# Computed values of density of states near the Fermi level, maximum shift of a host atom and defect formation energy for point defects in crystals that contain strontium

This table presents the density of states near the Fermi level, maximum shift of a host atom and defect formation energy of 16 point defects in crystals that contain strontium. The values were computed with r2SCAN using VASP 6.6.1.

```json
[
  {"crystal": "SrPd3O4", "crystal structure": "Pm-3n", "defect": "Sr vacancy, cell of 31 atoms", "DOS within 0.4 eV of the Fermi level (states/eV per atom)": 0.384, "max. shift of a host atom (Å)": 0.06, "defect formation energy (eV)": 7.433},
  {"crystal": "SrAl2Si2", "crystal structure": "P-3m1", "defect": "Sr vacancy, cell of 29 atoms", "DOS within 0.4 eV of the Fermi level (states/eV per atom)": 0.224, "max. shift of a host atom (Å)": 0.04, "defect formation energy (eV)": 3.701},
  {"crystal": "SrPt2", "crystal structure": "cubic Laves", "defect": "H interstitial, cell of 25 atoms", "DOS within 0.4 eV of the Fermi level (states/eV per atom)": 0.507, "max. shift of a host atom (Å)": 0.13, "defect formation energy (eV)": 0.293},
  {"crystal": "SrPd2AsP", "crystal structure": "I4mm", "defect": "As-on-P antisite, cell of 25 atoms", "DOS within 0.4 eV of the Fermi level (states/eV per atom)": 0.399, "max. shift of a host atom (Å)": 0.20, "defect formation energy (eV)": 0.056},
  {"crystal": "KSrNbPO6", "crystal structure": "F-43m", "defect": "H interstitial, cell of 41 atoms", "DOS within 0.4 eV of the Fermi level (states/eV per atom)": 0.328, "max. shift of a host atom (Å)": 0.38, "defect formation energy (eV)": 1.780},
  {"crystal": "SrPtAs", "crystal structure": "P6_3/mmc", "defect": "Sr vacancy, cell of 23 atoms", "DOS within 0.4 eV of the Fermi level (states/eV per atom)": 0.612, "max. shift of a host atom (Å)": 0.04, "defect formation energy (eV)": 4.513},
  {"crystal": "SrAlSi", "crystal structure": "P-6m2", "defect": "Sr vacancy, cell of 23 atoms", "DOS within 0.4 eV of the Fermi level (states/eV per atom)": 0.331, "max. shift of a host atom (Å)": 0.06, "defect formation energy (eV)": 2.754},
  {"crystal": "SrAg2Ge2", "crystal structure": "I4/mmm", "defect": "Ag-on-Sr antisite, cell of 25 atoms", "DOS within 0.4 eV of the Fermi level (states/eV per atom)": 0.344, "max. shift of a host atom (Å)": 0.11, "defect formation energy (eV)": 3.737},
  {"crystal": "SrYPb6", "crystal structure": "Fm-3m", "defect": "Sr-on-Pb antisite, cell of 32 atoms", "DOS within 0.4 eV of the Fermi level (states/eV per atom)": 0.432, "max. shift of a host atom (Å)": 0.31, "defect formation energy (eV)": -0.338},
  {"crystal": "SrCuSb", "crystal structure": "P6_3/mmc", "defect": "Sr vacancy, cell of 23 atoms", "DOS within 0.4 eV of the Fermi level (states/eV per atom)": 0.295, "max. shift of a host atom (Å)": 0.07, "defect formation energy (eV)": 3.645},
  {"crystal": "SrHfSb2", "crystal structure": "R-3m", "defect": "Hf vacancy, cell of 27 atoms", "DOS within 0.4 eV of the Fermi level (states/eV per atom)": 0.385, "max. shift of a host atom (Å)": 0.09, "defect formation energy (eV)": 3.667},
  {"crystal": "SrCa3", "crystal structure": "Cu3Au type", "defect": "Sr vacancy, cell of 31 atoms", "DOS within 0.4 eV of the Fermi level (states/eV per atom)": 1.156, "max. shift of a host atom (Å)": 0.04, "defect formation energy (eV)": 1.388},
  {"crystal": "SrAg2Si2", "crystal structure": "I4/mmm", "defect": "Ag-on-Si antisite, cell of 25 atoms", "DOS within 0.4 eV of the Fermi level (states/eV per atom)": 0.311, "max. shift of a host atom (Å)": 0.21, "defect formation energy (eV)": 0.690},
  {"crystal": "Sr", "crystal structure": "bcc", "defect": "Sr vacancy, cell of 31 atoms", "DOS within 0.4 eV of the Fermi level (states/eV per atom)": 1.457, "max. shift of a host atom (Å)": 0.18, "defect formation energy (eV)": 0.924},
  {"crystal": "SrAl4", "crystal structure": "I4/mmm", "defect": "Al vacancy (5-fold site), cell of 24 atoms", "DOS within 0.4 eV of the Fermi level (states/eV per atom)": 0.292, "max. shift of a host atom (Å)": 0.15, "defect formation energy (eV)": 0.774},
  {"crystal": "SrCa", "crystal structure": "P4/mmm", "defect": "Sr vacancy, cell of 31 atoms", "DOS within 0.4 eV of the Fermi level (states/eV per atom)": 1.194, "max. shift of a host atom (Å)": 0.20, "defect formation energy (eV)": 1.222}
]
```

As a rule, those crystals whose defect formation energy is higher have a maximum shift of a host atom that is smaller. Not every pair follows the trend. The H interstitial in KSrNbPO6, whose defect formation energy is higher than that of the H interstitial in SrPt2 (1.780 eV versus 0.293 eV), has a maximum shift of a host atom of 0.38 Å, which is larger than the 0.13 Å found for the H interstitial in SrPt2. Each defect is taken to be neutral, and its energy is for atoms exchanged with the pure elements.